Crystals of space group I-42d: lattice parameter c and Poisson's ratio

We calculated the lattice parameter c and Poisson's ratio of 15 crystals of space group I-42d. The method was r2SCAN, and the program was GPAW 26.7.0.

| crystal | c (Å) | Poisson's ratio |
|---|---|---|
| TlAgS2 | 11.680 | 0.3930 |
| InAgS2 | 11.315 | 0.3902 |
| NaGaS2 | 9.103 | 0.3560 |
| NaAlSe2 | 9.582 | 0.3496 |
| AgInTe2 | 12.806 | 0.3473 |
| ZnCdSe2 | 11.648 | 0.3343 |
| MgGeAs2 | 11.100 | 0.2915 |
| CdGeP2 | 10.846 | 0.2774 |
| GaInAs2 | 11.715 | 0.2626 |
| SnS2 | 9.946 | 0.2617 |
| Ga2SiSe | 11.513 | 0.2611 |
| ZnSnAs2 | 11.748 | 0.2572 |
| ZnSiAs2 | 10.936 | 0.2394 |
| GeSe2 | 9.526 | 0.2368 |
| ZnGeP2 | 10.735 | 0.2329 |

The Poisson's ratio of TlAgS2 is the highest in this set, at 0.3930. At the other end, ZnGeP2 has a Poisson's ratio of 0.2329. Knowing the Poisson's ratio of a crystal in this table does not help predict its lattice parameter c.